# Results for crystals of space group Fm-3m: formation energy and volume per atom

Below are 8 crystals of space group Fm-3m with their formation energy and volume per atom, each calculated with PBE using GPAW 26.7.0.

```
crystal    formation energy (eV/atom)  volume per atom (Å³)
InPb3                            0.03                  30.7
BaSrIn6                         -0.29                  30.2
Tl3IrF6                         -1.59                  20.0
Na2YAuF6                        -2.53                  19.5
SrPb2TeO6                       -1.42                  15.7
Ba2ZrSnO6                       -2.76                  14.8
Ba2ZrTaO6                       -3.07                  14.6
Ba2TiMoO6                       -2.71                  13.3
```

The table places InPb3 at the top in formation energy with 0.03 eV/atom and Ba2ZrTaO6 at the bottom with -3.07 eV/atom. A higher formation energy generally goes along with a larger volume per atom in this table, although the trend is not strict. Against the trend, the volume per atom of SrPb2TeO6 is smaller than that of Tl3IrF6, 15.7 Å³ against 20.0 Å³, although its formation energy is higher, -1.42 eV/atom against -1.59 eV/atom. Among the crystals that contain oxygen, 4 in number, the formation energy averages -2.49 eV/atom. Among the rest it averages -1.09 eV/atom.